# Calculated maximum shift of a host atom and maximum gap near the Fermi level of point defects in crystals that contain hafnium

Using PBE+D3(BJ) as implemented in GPAW, we obtain the maximum shift of a host atom and maximum gap near the Fermi level of 10 point defects in crystals that contain hafnium, shown in the table.

```
crystal    crystal structure                                                                    defect  max. shift of a host atom (Å)  max. gap near the Fermi level (eV)
HfGeTe4               Cmc2_1                                Te vacancy (site 2 of 4), cell of 35 atoms                          1.997                                 0.4
ZrHfSeS3                P3m1                                          S interstitial, cell of 25 atoms                          1.044                                 0.5
ZrHfS4                 P-3m1                                              Zr vacancy, cell of 35 atoms                          1.034                                 0.6
HfSe2              CdI2 type    Se vacancy, +1.5% biaxial strain in the (0001) plane, cell of 26 atoms                          0.334                                 0.8
Hf3SeS5                 P31m                                 S vacancy (site 1 of 2), cell of 26 atoms                          0.310                                 1.1
ZrHfSe2S2                 Pm                                         Hf interstitial, cell of 25 atoms                          0.211                                 0.3
Hf2SeS3                 P3m1                                         Hf interstitial, cell of 25 atoms                          0.159                                 0.5
HfS2               CdI2 type  H interstitial, +3% biaxial strain in the (0001) plane, cell of 28 atoms                          0.139                                 1.0
Hf3Se2S4               P-3m1                                         Cu interstitial, cell of 37 atoms                          0.110                                 0.3
HfSeS                   P2/m                                        S-on-Se antisite, cell of 24 atoms                          0.024                                 0.5
```

We find no clear connection between the maximum shift of a host atom and the maximum gap near the Fermi level of these crystals.